Crystals of space group P3m1 compared by mean nearest-neighbour distance, formation energy and density

The table below lists the mean nearest-neighbour distance, formation energy and density of 17 crystals of space group P3m1, calculated with LDA in CP2K. Only the mean atomic mass stands apart from the calculated values, because it is determined by the formula.

```json
[
  {"crystal": "GaInBiP", "mean nearest-neighbour distance (Å)": 2.560, "formation energy (eV/atom)": 0.04, "mean atomic mass (u)": 106.1, "density (g/cm³)": 6.422},
  {"crystal": "Sb4IN", "mean nearest-neighbour distance (Å)": 2.751, "formation energy (eV/atom)": 0.21, "mean atomic mass (u)": 104.7, "density (g/cm³)": 6.851},
  {"crystal": "SiGe2Pb", "mean nearest-neighbour distance (Å)": 2.456, "formation energy (eV/atom)": 0.22, "mean atomic mass (u)": 95.1, "density (g/cm³)": 6.396},
  {"crystal": "GaInSe2", "mean nearest-neighbour distance (Å)": 2.539, "formation energy (eV/atom)": -0.50, "mean atomic mass (u)": 85.6, "density (g/cm³)": 5.498},
  {"crystal": "Mo4SeS", "mean nearest-neighbour distance (Å)": 2.515, "formation energy (eV/atom)": 0.06, "mean atomic mass (u)": 82.5, "density (g/cm³)": 8.851},
  {"crystal": "Ga3InSe2S2", "mean nearest-neighbour distance (Å)": 2.426, "formation energy (eV/atom)": -0.61, "mean atomic mass (u)": 68.3, "density (g/cm³)": 4.862},
  {"crystal": "Ge11C", "mean nearest-neighbour distance (Å)": 2.299, "formation energy (eV/atom)": 0.25, "mean atomic mass (u)": 67.6, "density (g/cm³)": 5.587},
  {"crystal": "Al2TeSe", "mean nearest-neighbour distance (Å)": 2.532, "formation energy (eV/atom)": -0.51, "mean atomic mass (u)": 65.1, "density (g/cm³)": 4.021},
  {"crystal": "Ga3InAs2N2", "mean nearest-neighbour distance (Å)": 2.152, "formation energy (eV/atom)": -0.10, "mean atomic mass (u)": 62.7, "density (g/cm³)": 6.022},
  {"crystal": "Zn6TeSeS4", "mean nearest-neighbour distance (Å)": 2.331, "formation energy (eV/atom)": -0.77, "mean atomic mass (u)": 60.6, "density (g/cm³)": 4.894},
  {"crystal": "Zn3CdSeS3", "mean nearest-neighbour distance (Å)": 2.341, "formation energy (eV/atom)": -0.78, "mean atomic mass (u)": 60.5, "density (g/cm³)": 4.824},
  {"crystal": "GaIn3N4", "mean nearest-neighbour distance (Å)": 2.063, "formation energy (eV/atom)": -0.30, "mean atomic mass (u)": 58.8, "density (g/cm³)": 6.847},
  {"crystal": "Mg2Zn2SeS3", "mean nearest-neighbour distance (Å)": 2.370, "formation energy (eV/atom)": -1.08, "mean atomic mass (u)": 44.3, "density (g/cm³)": 3.461},
  {"crystal": "Al2InP2N", "mean nearest-neighbour distance (Å)": 2.149, "formation energy (eV/atom)": -0.54, "mean atomic mass (u)": 40.8, "density (g/cm³)": 3.736},
  {"crystal": "AlGa5N6", "mean nearest-neighbour distance (Å)": 1.920, "formation energy (eV/atom)": -0.97, "mean atomic mass (u)": 38.3, "density (g/cm³)": 5.756},
  {"crystal": "CaAlSiH", "mean nearest-neighbour distance (Å)": 2.055, "formation energy (eV/atom)": -0.48, "mean atomic mass (u)": 24.0, "density (g/cm³)": 2.464},
  {"crystal": "AlGaB2N4", "mean nearest-neighbour distance (Å)": 1.637, "formation energy (eV/atom)": -1.07, "mean atomic mass (u)": 21.8, "density (g/cm³)": 4.413}
]
```

The mean nearest-neighbour distance is largest for Sb4IN, where it reaches 2.751 Å, and smallest for AlGaB2N4, where it comes to 1.637 Å. The table suggests that the mean atomic mass generally follows the mean nearest-neighbour distance: crystals whose mean nearest-neighbour distance is larger mostly have a mean atomic mass that is higher too. The tendency does not hold for Mg2Zn2SeS3 and Ga3InAs2N2. With a larger mean nearest-neighbour distance (2.370 Å against 2.152 Å), Mg2Zn2SeS3 still has a lower mean atomic mass (44.3 u against 62.7 u). With 2.063 Å and 2.055 Å, GaIn3N4 and CaAlSiH hardly differ in mean nearest-neighbour distance, and yet the mean atomic mass of GaIn3N4, 58.8 u, is clearly distinct from that of CaAlSiH, 24.0 u.

Calculations of this type leave open whether all the crystals listed can be made, and some of them have so far existed only on paper.